## Calculated ionisation energy and electron affinity of films with (11-20) faces

I ran optB88-vdW calculations in VASP for 9 films with (11-20) faces, and the table gives the resulting ionisation energy and electron affinity. Structural relaxation was carried out separately, with PBEsol, prior to these calculations.

```
crystal            crystal structure                     film  ionisation energy (eV)  electron affinity (eV)
CdSnTe2(11-20)                  R-3m                    8.7 Å                     4.6                    4.58
SrZrBi2(11-20)                  R-3m                    8.6 Å                     3.9                    3.85
SiGeSn2(11-20)                   R3m          8.6 Å, H-capped                     4.8                    3.87
Be3Si3SbP5(11-20)                  –  11 Å, Sb at the surface                     5.2                    4.85
ScInN2(11-20)                   P3m1                    3.5 Å                     4.8                    3.30
MgPbSeS(11-20)                   R3m                    6.0 Å                     4.7                    3.84
AlBN2(11-20)                       –   7 Å, Al at the surface                     5.1                    3.02
B2PN(11-20)                      R3m                    5.8 Å                     5.6                    4.38
Li4CuAuSb2(11-20)                R3m                   11.3 Å                     3.8                    3.60
```

The largest electron affinity in the table belongs to Be3Si3SbP5(11-20) (4.85 eV), and the smallest to AlBN2(11-20) (3.02 eV). The ionisation energy and the electron affinity vary largely independently of each other in these data.